For 6 crystals that contain silicon, the table gives the minimum direct gap and effective hole mass as calculated with rSCAN in GPAW. The crystal structures used here are relaxed beforehand with PBEsol. The column for mean atomic mass comes from the formula alone.

| crystal | minimum direct gap (eV) | hole mass (mₑ) | mean atomic mass (u) |
|---|---|---|---|
| SiGe (P3m1) | 0.84 | 0.2 | 50 |
| TiSiC2 (P6_3mc) | 1.19 | 0.6 | 25 |
| ZrSiC2 (R3m) | 1.26 | 0.8 | 36 |
| Si3PbC4 (P3m1) | 1.38 | 0.6 | 42 |
| TiSiO4 (Cmmm) | 1.52 | 1.8 | 23 |
| HfSi2SnO8 (I-4m2) | 3.64 | 2.3 | 40 |

The effective hole mass ranges from 0.2 mₑ for SiGe to 2.3 mₑ for HfSi2SnO8. Crystals with a larger effective hole mass mostly have a larger minimum direct gap as well. The tendency does not hold for ZrSiC2 and Si3PbC4. With 0.8 mₑ against 0.6 mₑ, ZrSiC2 has the larger effective hole mass, yet its minimum direct gap (1.26 eV) is smaller than that of Si3PbC4 (1.38 eV). Averaging the effective hole mass gives 0.7 mₑ over the 3 crystals that contain carbon and 1.4 mₑ over the others.